### Point defects in crystals that contain aluminium: substitution energy and change in volume per atom

The table lists the substitution energy and change in volume per atom of 10 point defects in crystals that contain aluminium, calculated with PET-OMat-S in UPET.

```
crystal    crystal structure                      defect  substitution energy (eV)  change in volume (%)
Al3InN4                Pm-3m  Ti-doped, cell of 32 atoms                      -4.9                -2.701
Al7Co                    P-1  Ni-doped, cell of 32 atoms                      -0.2                 0.246
Al2Ga2PN3               P3m1   S-doped, cell of 32 atoms                      -0.9                 0.275
AlAg                    R-3m  Au-doped, cell of 32 atoms                      -0.6                -0.137
AlNi               CsCl type  Co-doped, cell of 32 atoms                       0.2                -0.157
AlGa2InS6                 R3  Ge-doped, cell of 30 atoms                       1.1                 0.698
AlRu               CsCl type  Mo-doped, cell of 32 atoms                       1.0                 1.178
Al2O3                   C2/m  Ce-doped, cell of 30 atoms                       1.7                 6.227
AlN              zinc blende  Si-doped, cell of 54 atoms                       8.6                 3.355
VMn2Al               Heusler  Sn-doped, cell of 32 atoms                       1.3                 1.602
```

A larger change in volume per atom is, for most entries, accompanied by a higher substitution energy. Compared with Co-doped AlNi, S-doped Al2Ga2PN3 combines a larger change in volume per atom (0.275 % versus -0.157 %) with a lower substitution energy (-0.9 eV versus 0.2 eV), contrary to the tendency stated above. Here the defects are neutral, and the energies are for atoms exchanged with the pure elements.